The table lists the Debye temperature, shear modulus and minimum optical phonon frequency of 13 crystals that contain oxygen, calculated with SevenNet-0+D3(BJ) in SevenNet.

```
crystal     structure  elastic Debye temperature (K)  shear modulus (GPa)  min. optical phonon at Γ (cm⁻¹)
KScSn2O6         Amm2                         462.44                   56                               38
HfTi2VO8           Cm                         438.12                   46                               57
HfSiN2O            Cc                         389.80                   46                              101
Mg4ZnCdO6       P-3m1                         588.09                   75                               73
La2YTaO7         Cmmm                         426.46                   67                             -109
NaTaO2       P6_3/mmc                         447.46                   80                               62
SrZr2PbO6        Cmmm                         473.69                   80                              -90
ZnBe2Cd3O6         P1                         356.80                   35                               60
LiTaO2       P6_3/mmc                         375.58                   54                               41
ScAlO3            R3c                         760.07                   98                              234
Mg2Zn2CdO5        R3m                         367.83                   32                               42
Mg2ZrSiO6          R3                         671.22                   84                              187
Hg3PBrO4        P2_13                         108.06                    6                               16
```

- Crystals with a higher shear modulus tend to have a higher Debye temperature as well.
- NaTaO2 and Mg4ZnCdO6 run against this tendency. The shear modulus of NaTaO2 is higher (80 GPa against 75 GPa), yet its Debye temperature is lower (447.46 K against 588.09 K).
- Among the crystals listed, ScAlO3 has the highest shear modulus (98 GPa) and Hg3PBrO4 the lowest (6 GPa).

A negative number among the phonon frequencies below stands for an imaginary frequency, which marks the structure as unstable in its present form.